### Computed values: maximum zone-centre phonon frequency without LO shift, elastic constant C11 and Debye temperature of crystals that contain sulfur

The table lists 19 crystals that contain sulfur with their maximum zone-centre phonon frequency without LO shift, elastic constant C11 and Debye temperature. All values were calculated with SevenNet-0 in SevenNet.

| crystal | structure | max. phonon at Γ, no LO shift (cm⁻¹) | C11 (GPa) | elastic Debye temperature (K) |
|---|---|---|---|---|
| CdSiCS | P3m1 | 673 | 186 | 429.55 |
| CaSnSO2 | P4/mmm | 650 | 256 | 467.22 |
| Be4CdS5 | I-4m2 | 597 | 139 | 417.49 |
| ZnBeS2 | I-42d | 526 | 112 | 435.43 |
| CaHgSO | P6_3mc | 463 | 103 | 266.93 |
| AlAuS2 | P6_3/mmc | 377 | 87 | 252.01 |
| Ba2MgS3 | P-6 | 346 | 70 | 219.41 |
| MgZnCd2S4 | R3m | 337 | 86 | 260.71 |
| Mg3Se2S | P3m1 | 330 | 75 | 279.89 |
| CdSnS3 | R32 | 316 | 98 | 204.87 |
| NaY3TeSeS3 | P-6 | 306 | 42 | 132.43 |
| KVS2 | R3m | 298 | 73 | 326.41 |
| GeSn3TeS7 | R3m | 294 | 54 | 220.44 |
| Zn2Cd2SeS3 | R3m | 291 | 87 | 236.83 |
| Zn4CdS5 | I-4m2 | 289 | 111 | 306.85 |
| NiCu2PbS4 | I-4 | 288 | 76 | 171.76 |
| Cd3HgSeS3 | P3m1 | 266 | 67 | 176.96 |
| Lu3InS4 | Pm-3m | 227 | 166 | 190.68 |
| MgPbSeS | R3m | 215 | 84 | 239.05 |

Compare the Debye temperature with the maximum zone-centre phonon frequency without LO shift. In most cases the crystal whose Debye temperature is higher also has the higher maximum zone-centre phonon frequency without LO shift. Zn4CdS5 and Ba2MgS3 break the pattern. With 306.85 K against 219.41 K, Zn4CdS5 has the higher Debye temperature. Its maximum zone-centre phonon frequency without LO shift of 289 cm⁻¹ is lower than the 346 cm⁻¹ of Ba2MgS3. Of all the crystals here, CdSiCS has the highest maximum zone-centre phonon frequency without LO shift: 673 cm⁻¹. At the other end sits MgPbSeS, with 215 cm⁻¹. 5 crystals in the table contain selenium. Their mean maximum zone-centre phonon frequency without LO shift is 282 cm⁻¹. The rest average 406 cm⁻¹.